# Calculated formation energy and lattice parameter a for crystals of space group Pm-3m that contain bromine

Each of the 7 crystals of space group Pm-3m that contain bromine in the table was calculated with r2SCAN in GPAW, and the table gives the resulting formation energy and lattice parameter a.

| crystal | formation energy (eV/atom) | a (Å) |
|---|---|---|
| CuAg3Br4 | -0.448 | 5.709 |
| Ca3AsBr3 | -2.128 | 5.928 |
| Na4Br3F | -2.025 | 5.742 |
| Cu3AgBr4 | -0.310 | 5.499 |
| NaLi3Br4 | -1.831 | 5.637 |
| Sr3AsBr3 | -2.196 | 6.257 |
| Na3LiBr4 | -1.871 | 5.860 |

On the whole, formation energy and lattice parameter a move in opposite directions here: where the formation energy is higher, the lattice parameter a is mostly smaller. The comparison of CuAg3Br4 with NaLi3Br4 runs against the tendency: the formation energy of CuAg3Br4 is higher (-0.448 eV/atom against -1.831 eV/atom), whereas its lattice parameter a is larger (5.709 Å against 5.637 Å).